### Table of band gap, density of states near the Fermi level, surface energy and work function for films that contain tin

Below are 10 films that contain tin with their band gap, density of states near the Fermi level, surface energy and work function. Each value was calculated in Quantum ESPRESSO 7.5 with PBEsol.

| crystal | crystal structure | film | band gap (eV) | DOS within 0.2 eV of the Fermi level (states/eV per atom) | surface energy (J/m²) | work function (eV) |
|---|---|---|---|---|---|---|
| Na6ZnSn2(010) | C2/m | 8.1 Å | 0.0 | 0.397 | 0.44 | 3.17 |
| InSn(010) | C2/m | 11.5 Å | 0.0 | 0.414 | 0.43 | 3.96 |
| CdSnS2(110) | P4/mmm | 11.1 Å | 0.0 | 0.156 | 0.27 | 4.17 |
| CuSn4(110) | Ccce | 5.6 Å | 0.0 | 0.420 | 0.48 | 4.34 |
| Ge2Sn3Pb(010) | Imm2 | 13.4 Å | 0.0 | 0.259 | 0.71 | 4.40 |
| PdPt2Sn6(10-10) | P-3m1 | 11.8 Å | 0.0 | 0.479 | 0.87 | 4.43 |
| Ag3Sn(100) | Pmmn | 9.5 Å | 0.0 | 0.270 | 0.76 | 4.50 |
| Rh2Sn(100) | Pnma | 8.3 Å | 0.0 | 0.964 | 1.78 | 4.51 |
| CuAg2Sn(100) | Pmn2_1 | 4.6 Å | 0.0 | 0.492 | 0.85 | 4.54 |
| IrSnO4(110) | I4_1md | 6.9 Å | 0.0 | 0.425 | 1.58 | 6.25 |

Rh2Sn(100) has the highest surface energy in the table, 1.78 J/m². CdSnS2(110) has the lowest surface energy, 0.27 J/m². Sorting by surface energy roughly sorts by work function too. Crystals with a higher surface energy mostly have a larger work function. One exception is Na6ZnSn2(010). It has a higher surface energy than CdSnS2(110) (0.44 J/m² against 0.27 J/m²), but its work function is smaller (3.17 eV against 4.17 eV).